### Calculated minimum direct gaps for crystals of space group R3

Calculated minimum direct gaps of 14 crystals of space group R3. Method PBE, program FLEUR. Geometries come from a relaxation with PBEsol. The mean atomic mass is not a calculated result. It follows from the formula.

```
crystal    mean atomic mass (u)  minimum direct gap (eV)
Ru4SiGe3                  81.28                    0.276
MgTiSb2S6                 50.81                    0.842
MgTiBi2S6                 68.25                    0.936
ScIn3O6                   48.54                    2.329
ZrTiCd2O6                 45.99                    2.491
YGa2InO6                  43.92                    2.737
Sc3BiO6                   43.98                    3.087
NaLiNb2O6                 31.17                    3.206
Li2TaNbO6                 38.37                    3.644
Al3InO6                   29.18                    3.864
Li7NbO6                   16.96                    4.092
Al5BN6                    19.15                    4.388
Mg2HfSiO6                 35.12                    5.046
ScAl3O6                   22.19                    5.309
```

Crystals with a larger minimum direct gap mostly have a lower mean atomic mass. Against the trend, Mg2HfSiO6 has a larger minimum direct gap than Al3InO6, 5.046 eV against 3.864 eV, while its mean atomic mass of 35.12 u is higher than the 29.18 u of Al3InO6. ScAl3O6 has the largest minimum direct gap (5.309 eV), and Ru4SiGe3 has the smallest minimum direct gap (0.276 eV). Averaged over the 3 crystals that contain titanium, minimum direct gap is 1.423 eV. The remaining crystals average 3.453 eV.